The following table contains calculated minimum direct gap, electron affinity, ionisation energy and surface energy for 8 films that contain oxygen. The calculations used revPBE as implemented in SIESTA.

```
crystal        crystal structure    film  minimum direct gap (eV)  electron affinity (eV)  ionisation energy (eV)  surface energy (J/m²)
In2O3(0001)                 R-3c   7.4 Å                      1.6                     5.2                    6.77                  0.892
YTaO4(100)                 I-4m2   8.0 Å                      3.9                     2.7                    6.21                  0.532
HfGeO4(10-10)             P6_3mc   5.2 Å                      1.2                     4.2                    5.43                  1.057
Ta2O5(010)                  Pmmn  13.1 Å                      2.3                     4.1                    5.23                  0.565
Nb2O5(100)                  C2/m   6.5 Å                      2.7                     3.7                    5.52                  0.578
TiO2(100)                   C2/m  11.7 Å                      2.9                     4.5                    7.28                  0.594
NaBiO2(001)                 C2/c   4.8 Å                      2.3                     2.2                    4.45                  0.231
HfO2(001)                 rutile   4.8 Å                      2.8                     1.7                    4.45                  2.118
```

The table shows a tendency for the ionisation energy to rise with the electron affinity. Contrary to this tendency, the ionisation energy of HfGeO4(10-10) (5.43 eV) is lower than that of YTaO4(100) (6.21 eV), even though the electron affinity of HfGeO4(10-10) (4.2 eV) is larger than that of YTaO4(100) (2.7 eV).